**Calculated elastic constant C33, density and elastic constant C11 of crystals that contain nitrogen**

Listed here are 16 crystals that contain nitrogen with their elastic constant C33, density and elastic constant C11, all calculated at the SevenNet-0 level using SevenNet.

```json
[
  {"crystal": "WMoN2", "structure": "P-3m1", "C33 (GPa)": 838.37, "density (g/cm³)": 12.414, "C11 (GPa)": 569.2},
  {"crystal": "Hf2SN2", "structure": "P-3m1", "C33 (GPa)": 226.93, "density (g/cm³)": 9.659, "C11 (GPa)": 255.8},
  {"crystal": "Zr5Hf2N7", "structure": "R-3m", "C33 (GPa)": 363.31, "density (g/cm³)": 8.914, "C11 (GPa)": 392.3},
  {"crystal": "Ti2CrWN4", "structure": "P-3m1", "C33 (GPa)": 587.30, "density (g/cm³)": 8.352, "C11 (GPa)": 507.8},
  {"crystal": "TiMo2N", "structure": "P6_3/mmc", "C33 (GPa)": 332.26, "density (g/cm³)": 8.020, "C11 (GPa)": 314.0},
  {"crystal": "TiMoN2", "structure": "R-3m", "C33 (GPa)": 542.71, "density (g/cm³)": 7.432, "C11 (GPa)": 547.5},
  {"crystal": "GeSn2N4", "structure": "R3m", "C33 (GPa)": 297.48, "density (g/cm³)": 6.886, "C11 (GPa)": 277.6},
  {"crystal": "AlGaInN3", "structure": "I4mm", "C33 (GPa)": 213.36, "density (g/cm³)": 6.220, "C11 (GPa)": 399.6},
  {"crystal": "ScGaIn4N6", "structure": "P3m1", "C33 (GPa)": 196.70, "density (g/cm³)": 6.029, "C11 (GPa)": 191.2},
  {"crystal": "V6CN2", "structure": "P-31m", "C33 (GPa)": 362.73, "density (g/cm³)": 5.954, "C11 (GPa)": 381.6},
  {"crystal": "AlIn2N3", "structure": "P6_3mc", "C33 (GPa)": 268.23, "density (g/cm³)": 5.825, "C11 (GPa)": 227.2},
  {"crystal": "Ge3Sn3N8", "structure": "P-6", "C33 (GPa)": 251.38, "density (g/cm³)": 5.459, "C11 (GPa)": 177.1},
  {"crystal": "YGaN2", "structure": "P-4m2", "C33 (GPa)": 130.75, "density (g/cm³)": 5.093, "C11 (GPa)": 181.8},
  {"crystal": "KMnCuN2", "structure": "P-4m2", "C33 (GPa)": 93.52, "density (g/cm³)": 4.244, "C11 (GPa)": 142.1},
  {"crystal": "ScAlB2N4", "structure": "P3m1", "C33 (GPa)": 517.51, "density (g/cm³)": 3.451, "C11 (GPa)": 257.5},
  {"crystal": "Ca2NF", "structure": "P-3m1", "C33 (GPa)": 157.83, "density (g/cm³)": 2.922, "C11 (GPa)": 140.1}
]
```

In most cases a crystal with a higher elastic constant C11 also has a higher density. One exception is AlGaInN3, whose elastic constant C11 of 399.6 GPa is higher than the 255.8 GPa of Hf2SN2, whilst its density, 6.220 g/cm³, is lower than 9.659 g/cm³. The tendency also fails for TiMoN2 and Zr5Hf2N7, where TiMoN2 has the higher elastic constant C11, at 547.5 GPa against 392.3 GPa, while its density of 7.432 g/cm³ is lower than the 8.914 g/cm³ of Zr5Hf2N7. The 3 crystals that contain molybdenum have a mean density of 9.289 g/cm³, against 6.078 g/cm³ for the rest. These calculations say nothing about whether every crystal here can be made, and some are known only on paper.